Results for carbon vacancies: outward shift of the neighbours and maximum shift of a host atom

Using UPET with PET-OMat-S, I obtained the outward shift of the neighbours and maximum shift of a host atom of 16 carbon vacancies, listed in the table below.

\begin{tabular}{lrrrr}
\hline
crystal & crystal structure & defect & mean outward shift of neighbours (Å) & max. shift of a host atom (Å) \\
\hline
SnC & P6\_3mc & C vacancy (site 1 of 2), cell of 31 atoms & 0.0 & 0.02 \\
Si5SnC6 & P3m1 & C vacancy (site 3 of 6), cell of 35 atoms & 0.0 & 0.05 \\
Nb2PC & P6\_3/mmc & C vacancy, cell of 31 atoms & 0.1 & 0.06 \\
Ti3CN2 & P-3m1 & C vacancy, cell of 23 atoms & 0.1 & 0.08 \\
Zr2Ta5C7 & C2/m & C vacancy (site 3 of 4), cell of 27 atoms & 0.1 & 0.12 \\
NbSi3C4 & P3m1 & C vacancy (site 1 of 4), cell of 31 atoms & 0.1 & 0.12 \\
TiVCN & R3m & C vacancy, cell of 27 atoms & 0.1 & 0.16 \\
SiSnC2 & P3m1 & C vacancy (next to 1 Si and 3 Sn), cell of 35 atoms & 0.0 & 0.17 \\
Si5GeC4 & Cm & C vacancy (site 1 of 4), cell of 29 atoms & -0.1 & 0.23 \\
TaWSi2C4 & P3m1 & C vacancy (next to 3 Ta and 1 W), cell of 31 atoms & -0.2 & 0.24 \\
Si2GeC & P-4m2 & C vacancy, cell of 31 atoms & -0.2 & 0.30 \\
Si7C & P-4m2 & C vacancy, cell of 31 atoms & 0.0 & 0.32 \\
Si4Ge3C & Pm & C vacancy (site 2 of 2), cell of 31 atoms & 0.0 & 0.40 \\
CaH2CClO3 & C2/m & C vacancy, cell of 31 atoms & -0.6 & 1.26 \\
Si5Ge3C2 & R3m & C vacancy (site 2 of 2), cell of 29 atoms & -0.2 & 1.44 \\
Si2Ge5C & P3m1 & C vacancy, cell of 31 atoms & -0.2 & 1.59 \\
\hline
\end{tabular}

Crystals with a larger outward shift of the neighbours tend to have a smaller maximum shift of a host atom, although the trend is not without exceptions. This does not hold for the C vacancy in TiVCN and the C vacancy in SnC. Although the outward shift of the neighbours of the C vacancy in TiVCN is larger (0.1 Å compared with 0.0 Å), its maximum shift of a host atom of 0.16 Å is larger than the 0.02 Å of the C vacancy in SnC. Averaged over the 5 crystals that contain germanium, the maximum shift of a host atom is 0.79 Å. For the remaining crystals, the mean is 0.24 Å.